Calculations with r2SCAN in the unnamed code yield the lattice parameter c and electron–phonon coupling constant of 6 crystals of space group P-62m that contain ruthenium, which the table collects.

```
crystal,c (Å),electron–phonon coupling λ
ScRuGe,3.465,0.375
CoRu2,4.141,0.531
Sc3Al3Ga2Ru,4.151,0.269
NiRu2,4.154,0.545
AlRu5,4.317,1.046
PtRu2,4.351,0.746
```

The electron–phonon coupling constant ranges from 0.269 for Sc3Al3Ga2Ru to 1.046 for AlRu5. As a tendency, the electron–phonon coupling constant is larger in those crystals whose lattice parameter c is larger. Sc3Al3Ga2Ru and ScRuGe depart from this pattern. The lattice parameter c is larger for Sc3Al3Ga2Ru (4.151 Å) than for ScRuGe (3.465 Å), yet the electron–phonon coupling constant of Sc3Al3Ga2Ru, at 0.269, is smaller than the 0.375 found for ScRuGe.